### Films that contain germanium, calculated band gap and electron affinity

This table holds calculated values of the band gap and electron affinity for 13 films that contain germanium. All calculations used LDA and were run in VASP 6.6.1. We did not relax the structures with the same method: that step was done with PBE.

| crystal | crystal structure | film | band gap (eV) | electron affinity (eV) |
|---|---|---|---|---|
| GePb3C2(11-20) | P3m1 | 6.0 Å | 0.2 | 3.811 |
| SiGe2(100) | Pmn2_1 | 8.0 Å, H-capped | 1.1 | 3.545 |
| GeSnH(110) | – | 9 Å, H-capped, H at the surface | 0.5 | 4.194 |
| SiGe(110) | zinc blende | 21.8 Å, H-capped | 0.7 | 3.844 |
| SiGeO4(010) | Cmmm | 12.4 Å | 2.0 | 6.098 |
| Ge4SnTe4S(010) | Cm | 8.4 Å | 0.8 | 4.290 |
| GeSe2(110) | I-42d | 10.7 Å | 1.3 | 4.963 |
| Ge5Sn(110) | C2/m | 7.9 Å, H-capped | 1.2 | 3.753 |
| MgGeO3(001) | C2/m | 11.8 Å | 2.4 | 4.923 |
| GeSn3(11-20) | P3m1 | 9.1 Å, H-capped | 0.6 | 4.292 |
| SiGeSn(010) | Cm | 8.4 Å, H-capped | 1.0 | 3.722 |
| Si2GeSn(11-20) | P3m1 | 6.2 Å, H-capped | 1.9 | 3.338 |
| SiGe2Pb(100) | Pmn2_1 | 4.2 Å | 0.4 | 4.211 |

No clear tendency links the band gap to the electron affinity in this table. At the top of the range in electron affinity sits SiGeO4(010) with 6.098 eV, and at the bottom Si2GeSn(11-20) with 3.338 eV.